### Crystals that contain hafnium compared by band gaps

This table collects 10 crystals that contain hafnium together with their band gaps. The values come from calculations with r2SCANh, run in VASP 6.6.1. Before these calculations, the crystal structures had been relaxed with a different method, LDA. The mean atomic mass in the table is not a result of the calculations. It follows directly from the chemical formula.

| crystal | mean atomic mass (u) | band gap (eV) |
|---|---|---|
| Hf3SnO8 (Amm2) | 65 | 4.7 |
| Hf3SnO8 (C2/c) | 65 | 5.5 |
| ZrHf3O8 (C2/m) | 63 | 5.3 |
| HfSnO4 (P2_1/m) | 60 | 4.5 |
| Hf2GeSnO8 (Pm) | 56 | 4.4 |
| HfGeO4 (P2_1/m) | 53 | 5.3 |
| MgHfO3 (P4mm) | 50 | 3.4 |
| Sr2HfTiO6 (P4mm) | 50 | 4.0 |
| Hf2TiSiO8 (I-4m2) | 47 | 5.3 |
| HfSiO4 (I4_1/amd) | 45 | 7.1 |

Knowing the band gap of a crystal here does not tell you much about its mean atomic mass. Of all the crystals in the table, HfSiO4 has the largest band gap, 7.1 eV, and MgHfO3 has the smallest, 3.4 eV.